Density and mean nearest-neighbour distance: crystals that contain iron

We calculated the density and mean nearest-neighbour distance of 9 crystals that contain iron with PET-OMat-S, using UPET. The table collects the results. The mean atomic mass is not a calculated result. It follows from the formula.

```json
[
  {"crystal": "FeRhGe", "structure": "P-62m", "density (g/cm³)": 9.032, "mean nearest-neighbour distance (Å)": 2.4789, "mean atomic mass (u)": 77},
  {"crystal": "FeCo3Ni3Pt", "structure": "C2/m", "density (g/cm³)": 10.749, "mean nearest-neighbour distance (Å)": 2.5356, "mean atomic mass (u)": 75},
  {"crystal": "V4Fe4N", "structure": "Imm2", "density (g/cm³)": 7.248, "mean nearest-neighbour distance (Å)": 2.0438, "mean atomic mass (u)": 49},
  {"crystal": "TaFeO4", "structure": "Cmmm", "density (g/cm³)": 7.231, "mean nearest-neighbour distance (Å)": 2.0004, "mean atomic mass (u)": 50},
  {"crystal": "MnFe2Ni5Pt4", "structure": "Pmmm", "density (g/cm³)": 13.273, "mean nearest-neighbour distance (Å)": 2.5856, "mean atomic mass (u)": 103},
  {"crystal": "MnFeNi9Pt", "structure": "P4mm", "density (g/cm³)": 10.057, "mean nearest-neighbour distance (Å)": 2.5027, "mean atomic mass (u)": 70},
  {"crystal": "Al2FeIr", "structure": "Heusler", "density (g/cm³)": 9.785, "mean nearest-neighbour distance (Å)": 2.5532, "mean atomic mass (u)": 76},
  {"crystal": "Fe2NiC", "structure": "Cc", "density (g/cm³)": 7.653, "mean nearest-neighbour distance (Å)": 1.8917, "mean atomic mass (u)": 46},
  {"crystal": "Fe4Si3Pb", "structure": "R3", "density (g/cm³)": 8.176, "mean nearest-neighbour distance (Å)": 2.3498, "mean atomic mass (u)": 64}
]
```

The mean nearest-neighbour distance ranges from 1.8917 Å for Fe2NiC up to 2.5856 Å for MnFe2Ni5Pt4. Crystals with a higher density mostly have a larger mean nearest-neighbour distance too. Al2FeIr and FeCo3Ni3Pt are one counterexample. The density of FeCo3Ni3Pt (10.749 g/cm³) is higher than that of Al2FeIr (9.785 g/cm³), but the mean nearest-neighbour distance of FeCo3Ni3Pt (2.5356 Å) is smaller than that of Al2FeIr (2.5532 Å).